## Table of density and formation energy for crystals of space group R-3 that contain sulfur

This table lists the density and formation energy of 9 crystals of space group R-3 that contain sulfur, calculated with PET-OMAD-S in UPET.

| crystal | density (g/cm³) | formation energy (eV/atom) |
|---|---|---|
| Ba2ScTaS6 | 4.951 | -1.745 |
| ScNbS3 | 4.059 | -1.498 |
| La2WS6 | 5.347 | -1.191 |
| Li6InAuS4 | 3.719 | -0.863 |
| AlInS3 | 4.067 | -0.830 |
| Mo6SbS8 | 5.975 | -0.696 |
| SnPb6S7 | 7.403 | -0.538 |
| InCu6AuS4 | 7.317 | 0.014 |
| InAg6AuS4 | 7.743 | 0.028 |

On the whole, a higher formation energy goes along with a higher density in this table. Li6InAuS4 doesn't follow this tendency: its formation energy is higher than that of Ba2ScTaS6 (-0.863 eV/atom against -1.745 eV/atom), yet its density is lower (3.719 g/cm³ against 4.951 g/cm³). The density ranges from 3.719 g/cm³ for Li6InAuS4 up to 7.743 g/cm³ for InAg6AuS4.